# Table of maximum shift of a host atom and maximum atomic spin moment for nickel vacancies

The table lists the maximum shift of a host atom and maximum atomic spin moment of 9 nickel vacancies. All values were calculated with PBEsol in VASP.

| crystal | crystal structure | defect | max. shift of a host atom (Å) | max. spin moment of an atom (μB) |
|---|---|---|---|---|
| FeNi6Sb | P4/mmm | Ni vacancy (next to 4 Fe and 8 Ni), cell of 31 atoms | 0.0 | 2.92 |
| FeNi | R-3m | Ni vacancy, cell of 31 atoms | 0.0 | 2.51 |
| CoNiPt | P3m1 | Ni vacancy, cell of 26 atoms | 0.0 | 1.90 |
| NiPtF6 | R-3 | Ni vacancy, cell of 31 atoms | 0.1 | 1.65 |
| Ni3TeO6 | R3 | Ni vacancy (site 2 of 3), cell of 39 atoms | 0.1 | 1.48 |
| GeNi2O4 | spinel | Ni vacancy, cell of 27 atoms | 0.1 | 1.48 |
| RbNiCl3 | P6_3/mmc | Ni vacancy, cell of 29 atoms | 0.3 | 1.30 |
| Na5NiSO2 | P4/mmm | Ni vacancy, cell of 35 atoms | 0.1 | 0.94 |
| V2CoNiSi2 | R3m | Ni vacancy, cell of 23 atoms | 0.3 | 0.00 |

The maximum atomic spin moment is largest for the Ni vacancy in FeNi6Sb and smallest for the Ni vacancy in V2CoNiSi2. The values are 2.92 μB and 0.00 μB. The table shows a trend. Where the maximum shift of a host atom is larger, the maximum atomic spin moment is mostly smaller. The Ni vacancy in RbNiCl3 is an exception. Its maximum shift of a host atom is larger than that of the Ni vacancy in Na5NiSO2 (0.3 Å against 0.1 Å). Yet its maximum atomic spin moment is larger: 1.30 μB against 0.94 μB.